# Calculated Debye temperature, bulk modulus and mean nearest-neighbour distance of crystals of space group R-3 that contain oxygen

Calculations with PET-OMat-S in UPET 0.3.1 have given us the Debye temperature, bulk modulus and mean nearest-neighbour distance of 18 crystals of space group R-3 that contain oxygen, which are set out in the table below.

```
crystal    elastic Debye temperature (K)  bulk modulus (GPa)  mean nearest-neighbour distance (Å)
LiAlC2O6                          654.45                76.3                                 1.45
FeNiC2O6                          578.80               114.1                                 1.47
MnNiC2O6                          569.67               109.4                                 1.47
MgMnC2O6                          614.35                97.8                                 1.47
CdCoC2O6                          461.14               102.3                                 1.49
KAlC2O6                           549.59                61.0                                 1.50
RbAlC2O6                          478.58                60.7                                 1.52
MgSiO3                            898.15               188.1                                 1.83
W3MoO12                           608.70               169.1                                 1.92
FeCoO3                            655.37               190.8                                 1.93
Ti2AlFeO6                         517.84               145.0                                 1.95
MgOsO3                            419.66               175.1                                 2.00
MgRuO3                            461.52               148.2                                 2.02
Na2WSnO6                          468.22               136.7                                 2.04
MgSnO3                            536.50               139.0                                 2.06
TiRuBi2O6                         367.04               133.7                                 2.08
La2ScFeO6                         427.64               133.8                                 2.09
NbAg2BiO6                         376.46               136.1                                 2.10
```

The table suggests that a higher Debye temperature goes, more often than not, with a smaller mean nearest-neighbour distance. Against this trend, MgSiO3 combines a higher Debye temperature than FeNiC2O6 (898.15 K versus 578.80 K) with a mean nearest-neighbour distance that is larger (1.83 Å versus 1.47 Å). FeCoO3 and MnNiC2O6 form a further exception: FeCoO3 has the higher Debye temperature of the two (655.37 K against 569.67 K), yet its mean nearest-neighbour distance of 1.93 Å is larger than the 1.47 Å of MnNiC2O6. Although the Debye temperature of MgMnC2O6 (614.35 K) is very close to that of W3MoO12 (608.70 K), the two differ clearly in mean nearest-neighbour distance, with 1.47 Å against 1.92 Å.